### Computed minimum direct gaps of crystals that contain selenium

Calculations with EV93 in VASP were carried out for 6 crystals that contain selenium. The table lists the resulting minimum direct gaps. The geometries used were taken from prior relaxations with HSE06. No calculation was needed for the mean atomic mass, which followed from the formula.

```
crystal,mean atomic mass (u),minimum direct gap (eV)
GaCuSe2 (I-42d),72.8,0.594
Zn2HgSe3 (P1),94.7,0.852
CdSe (wurtzite),95.7,1.281
Zn4CdTeSe4 (Imm2),81.7,1.299
Bi2SeO2 (I4/mmm),105.8,1.726
ZnSe (R3m),72.2,1.925
```

The minimum direct gap was largest for ZnSe (1.925 eV) and smallest for GaCuSe2 (0.594 eV). No clear relation between the mean atomic mass and the minimum direct gap was found in this table. GaCuSe2 (72.8 u) and ZnSe (72.2 u) were nearly equal in mean atomic mass. The minimum direct gap, however, was 0.594 eV for GaCuSe2 and 1.925 eV for ZnSe.